Results for crystals of space group P4/mmm that contain lead: band gaps

In this table you will find 6 crystals of space group P4/mmm that contain lead. I computed their band gaps with LDA, running PySCF 2.15.1. The geometries used here come from an earlier relaxation with r2SCAN, which is a different method. The mean atomic mass is taken from the formula, so it is not a calculated result like the rest of the table.

```
crystal     band gap (eV)  mean atomic mass (u)
CdPb                  0.0                 159.8
SnPbSe2               0.0                 121.0
Pb2SeS                0.2                 131.4
Cs2CdPbBr6            0.6                 106.5
Cs2SnPbBr6            0.9                 107.1
Cs2CdPbCl6            1.1                  79.8
```

If I compare two crystals from the table, the one with the higher mean atomic mass more often than not has the smaller band gap. Not every pair fits. For Pb2SeS and SnPbSe2 the mean atomic mass is 131.4 u and 121.0 u, the band gap 0.2 eV and 0.0 eV, so Pb2SeS has the larger band gap in spite of its higher mean atomic mass. Of the crystals in the table, 3 contain caesium. Their mean band gap is 0.9 eV, against 0.1 eV for the remaining ones.